The table lists 12 films that contain nickel with their surface energy, ionisation energy, electron affinity and mean nearest-neighbour distance. We calculate all values with r2SCAN in the unnamed plane-wave code.

\begin{tabular}{lrrrrrr}
\hline
crystal & crystal structure & film & surface energy (J/m²) & ionisation energy (eV) & electron affinity (eV) & mean nearest-neighbour distance (Å) \\
\hline
TiNiO3(0001) & R-3 & 9.2 Å & 1.202 & 5.455 & 3.843 & 1.856 \\
NbNiO4(010) & P2/c & 10.9 Å & 1.266 & 7.961 & 7.911 & 1.880 \\
BaNiF6(11-20) & R-3m & 11.0 Å & 0.298 & 8.957 & 7.106 & 1.899 \\
Y2ZnNiO6(11-20) & R-3 & 5.4 Å & 1.256 & 6.389 & 5.711 & 1.935 \\
SrNiO3(10-10) & P6\_3mc & 9.3 Å & 0.717 & 4.489 & 2.804 & 2.000 \\
BaY2NiO5(100) & Immm & 5.6 Å & 1.492 & 3.775 & 1.904 & 2.169 \\
NiAsP(010) & Pca2\_1 & 5.6 Å & 0.783 & 4.834 & 4.667 & 2.216 \\
TiNiGe(110) & half-Heusler & 7.9 Å & 2.397 & 4.224 & 4.051 & 2.363 \\
HfTiNi2Sn2(110) & Pmn2\_1 & 3.8 Å & 1.913 & 4.333 & 4.111 & 2.391 \\
HfNiGe(110) & half-Heusler & 12.3 Å & 2.386 & 4.159 & 4.000 & 2.464 \\
LaNiBi(110) & half-Heusler & 11.7 Å & 0.951 & 3.431 & 3.224 & 2.692 \\
YNiBi(110) & half-Heusler & 13.5 Å & 1.213 & 3.540 & 3.466 & 2.709 \\
\hline
\end{tabular}

At the top of the ionisation energy scale stands BaNiF6(11-20), with 8.957 eV. At the bottom stands LaNiBi(110), with 3.431 eV. Crystals with a larger mean nearest-neighbour distance mostly have a lower ionisation energy. BaY2NiO5(100) has a mean nearest-neighbour distance of 2.169 Å and an ionisation energy of 3.775 eV. HfTiNi2Sn2(110) has a larger mean nearest-neighbour distance, 2.391 Å. Its ionisation energy, 4.333 eV, is nonetheless higher. This pair goes against the trend. BaNiF6(11-20) and TiNiO3(0001) give one more counterexample. Here BaNiF6(11-20) has the larger mean nearest-neighbour distance: 1.899 Å versus 1.856 Å. But the ionisation energy of BaNiF6(11-20) is 8.957 eV, and that value is higher than the 5.455 eV of TiNiO3(0001). TiNiO3(0001) and NbNiO4(010) match closely in mean nearest-neighbour distance, at 1.856 Å and 1.880 Å. In ionisation energy they differ clearly, with 5.455 eV and 7.961 eV.